### Band gaps of crystals that contain antimony

Using Quantum ESPRESSO, I obtained the band gaps of 8 crystals that contain antimony at the PBE level. These calculated values are listed in the table. All calculations start from structures that I relaxed previously with r2SCAN. Unlike the other columns, the mean atomic mass is not a result of the calculations but is fixed by the formula.

| crystal | mean atomic mass (u) | band gap (eV) |
|---|---|---|
| AuSbTeSe (R3m) | 131.33 | 0.000 |
| InSb (zinc blende) | 118.29 | 0.000 |
| TaNb5Sb6 (Cm) | 114.67 | 0.000 |
| Li2AuSb (F-43m) | 83.15 | 0.000 |
| Na3SbSe4 (I-43m) | 63.33 | 1.069 |
| Na3Sb (P6_3/mmc) | 47.68 | 0.450 |
| Li6BiSb (Pmmn) | 46.55 | 0.461 |
| Li3Sb (Fm-3m) | 35.65 | 0.712 |

The band gap and the mean atomic mass broadly run against each other in this table. A larger band gap usually comes with a lower mean atomic mass. An exception is Na3SbSe4: its band gap of 1.069 eV is larger than that of Li6BiSb (0.461 eV), but its mean atomic mass is higher, 63.33 u compared with 46.55 u.